**Density of states near the Fermi level and substitution energy of point defects in crystals that contain selenium**

Calculations with PBE+D3(BJ) in GPAW 26.7.0 gave the density of states near the Fermi level and substitution energy listed here for 20 point defects in crystals that contain selenium.

```
crystal      crystal structure                                                                defect  DOS within 0.4 eV of the Fermi level (states/eV per atom)  substitution energy (eV)
Hf3Ta2Se4S6               P3m1                                             P-doped, cell of 45 atoms                                                        0.3                       1.9
TaSe2                 P6_3/mmc                                            Bi-doped, cell of 36 atoms                                                        0.5                       1.7
ZrSnSe4                   P2/m                                             P-doped, cell of 24 atoms                                                        0.3                       1.6
ZrTeSe                   P-3m1                                            As-doped, cell of 24 atoms                                                        0.3                       1.5
NbSnSe2S2                 P2/m                                             N-doped, cell of 24 atoms                                                        0.3                       1.4
TaSnSe4                  P-3m1                                            As-doped, cell of 24 atoms                                                        0.4                       1.3
TiSnSe4                  P-3m1    Nb-doped, +1% biaxial strain in the (0001) plane, cell of 24 atoms                                                        0.3                       1.0
GeSnSe4                  P-3m1                                            Bi-doped, cell of 24 atoms                                                        0.4                       1.0
TiSe2                CdI2 type  Nb-doped, −3.6% biaxial strain in the (0001) plane, cell of 27 atoms                                                        0.4                       0.9
NbWTeSe3                    Pm                                            As-doped, cell of 24 atoms                                                        0.5                       0.8
TaMoSe4                  P-6m2                                             I-doped, cell of 24 atoms                                                        0.4                       0.7
TiSeS                     P3m1                                            Te-doped, cell of 27 atoms                                                        0.3                       0.6
Pt3Te2Se3S                P3m1                                            Bi-doped, cell of 36 atoms                                                        0.3                       0.3
ZrTiSe4                   P2/m   La-doped, +2.4% biaxial strain in the (100) plane, cell of 24 atoms                                                        0.2                       0.3
Pt2TeSeS2                 P3m1                                             P-doped, cell of 24 atoms                                                        0.3                       0.2
Re2SeS3                     Pm                                             P-doped, cell of 24 atoms                                                        0.3                       0.2
TaWSeS3                   P3m1                                            Nb-doped, cell of 24 atoms                                                        0.3                      -0.1
HfTiTe2Se2                P2/m                                            Br-doped, cell of 24 atoms                                                        0.4                      -0.3
TaMoSe2S2                P-6m2                                            Cl-doped, cell of 24 atoms                                                        0.3                      -0.5
TiPd2Te4Se2               P3m1                                            Cl-doped, cell of 36 atoms                                                        0.5                      -0.8
```

Within this table, the density of states near the Fermi level does not follow the substitution energy in any clear way. At 1.9 eV, the substitution energy of P-doped Hf3Ta2Se4S6 is the highest in the table. The lowest is that of Cl-doped TiPd2Te4Se2, at -0.8 eV.

The defects are in the neutral charge state, and their energies are given for exchange of atoms with the pure elements.